We report calculated Fermi velocity and lattice parameter c for 6 crystals of space group I4/mmm that contain tungsten. Calculations used rev-vdW-DF2 in CP2K 2026.2.

| crystal | mean Fermi velocity (×10⁵ m/s) | c (Å) |
|---|---|---|
| NbW2 | 8.193 | 9.668 |
| TaW2 | 7.835 | 9.655 |
| Nb2W | 5.385 | 9.807 |
| WGe2 | 4.643 | 8.346 |
| V2W | 4.262 | 9.100 |
| WN | 3.834 | 11.779 |

Among the listed crystals, lattice parameter c is largest for WN (11.779 Å) and smallest for WGe2 (8.346 Å). The data give no consistent trend linking lattice parameter c to Fermi velocity.